Computed ionisation energy and electron affinity for films with (010) faces

For 14 films with (010) faces, the ionisation energy and electron affinity were calculated with LDA using CP2K. The results are tabulated below. Structures used here came from an earlier relaxation with PBEsol.

```json
[
  {"crystal": "V2O5(010)", "crystal structure": "Pmmn", "film": "17.3 Å", "ionisation energy (eV)": 6.9, "electron affinity (eV)": 6.0},
  {"crystal": "Cu2SnS3(010)", "crystal structure": "Cc", "film": "17.2 Å", "ionisation energy (eV)": 5.1, "electron affinity (eV)": 5.0},
  {"crystal": "GaInN2(010)", "crystal structure": "–", "film": "12 Å, In at the surface", "ionisation energy (eV)": 5.5, "electron affinity (eV)": 4.9},
  {"crystal": "Cu2GeSe3(010)", "crystal structure": "Cc", "film": "17.6 Å", "ionisation energy (eV)": 4.9, "electron affinity (eV)": 4.8},
  {"crystal": "Al2In2AsN3(010)", "crystal structure": "Cm", "film": "5.3 Å", "ionisation energy (eV)": 5.3, "electron affinity (eV)": 4.8},
  {"crystal": "ZrTiO4(010)", "crystal structure": "Pc", "film": "14.9 Å", "ionisation energy (eV)": 7.5, "electron affinity (eV)": 4.6},
  {"crystal": "Al3InN4(010)", "crystal structure": "Cm", "film": "4.8 Å", "ionisation energy (eV)": 5.5, "electron affinity (eV)": 4.4},
  {"crystal": "Ga2In2BiP3(010)", "crystal structure": "Cm", "film": "10.2 Å", "ionisation energy (eV)": 4.9, "electron affinity (eV)": 4.2},
  {"crystal": "Ge5Te4S(010)", "crystal structure": "Cm", "film": "8.2 Å", "ionisation energy (eV)": 4.9, "electron affinity (eV)": 4.2},
  {"crystal": "Ga4InAs2P3(010)", "crystal structure": "Cm", "film": "4.0 Å", "ionisation energy (eV)": 5.5, "electron affinity (eV)": 3.9},
  {"crystal": "Al3InBi3As(010)", "crystal structure": "Cm", "film": "4.4 Å", "ionisation energy (eV)": 5.0, "electron affinity (eV)": 3.7},
  {"crystal": "Tl2BiSbSe4(010)", "crystal structure": "C2/m", "film": "4.2 Å", "ionisation energy (eV)": 5.0, "electron affinity (eV)": 3.6},
  {"crystal": "AlBN2(010)", "crystal structure": "Pmc2_1", "film": "10.0 Å", "ionisation energy (eV)": 5.4, "electron affinity (eV)": 3.4},
  {"crystal": "K3Na2Cl5(010)", "crystal structure": "Immm", "film": "12.1 Å", "ionisation energy (eV)": 6.5, "electron affinity (eV)": 1.7}
]
```

The electron affinity ranged from 1.7 eV for K3Na2Cl5(010) up to 6.0 eV for V2O5(010). No clear relation between the ionisation energy and the electron affinity was seen in this table.